### Mean nearest-neighbour distance, surface energy and work function for a set of films with (111) faces

This section reports mean nearest-neighbour distance, surface energy and work function of 8 films with (111) faces, computed with PBEsol in SIESTA 5.4.2.

```
crystal     crystal structure    film  mean nearest-neighbour distance (Å)  surface energy (J/m²)  work function (eV)
Ni(111)                   fcc   6.0 Å                                 2.42                  2.750                 4.9
Nb(111)                   bcc  12.3 Å                                 2.71                  2.715                 3.4
CuAu3(111)         Cu3Au type   9.2 Å                                 2.76                  1.375                 5.1
Au(111)                   fcc  11.8 Å                                 2.90                  1.227                 5.4
LiCd(111)               Fd-3m   3.8 Å                                 2.77                  1.211                 3.3
PdSe2(111)               Pa-3  10.9 Å                                 2.53                  0.813                 5.5
In2Au(111)       antifluorite   3.8 Å                                 2.81                  0.710                 4.0
Sn(111)                   fcc   8.4 Å                                 3.18                  0.448                 3.6
```

In this table the surface energy is highest for Ni(111) and lowest for Sn(111), with values of 2.750 J/m² and 0.448 J/m². In general, the mean nearest-neighbour distance is smaller where the surface energy is higher. The relation is a tendency, not a rule. The tendency does not hold for CuAu3(111) compared with PdSe2(111). With a higher surface energy (1.375 J/m², against 0.813 J/m² for PdSe2(111)), CuAu3(111) has a larger mean nearest-neighbour distance, 2.76 Å against 2.53 Å.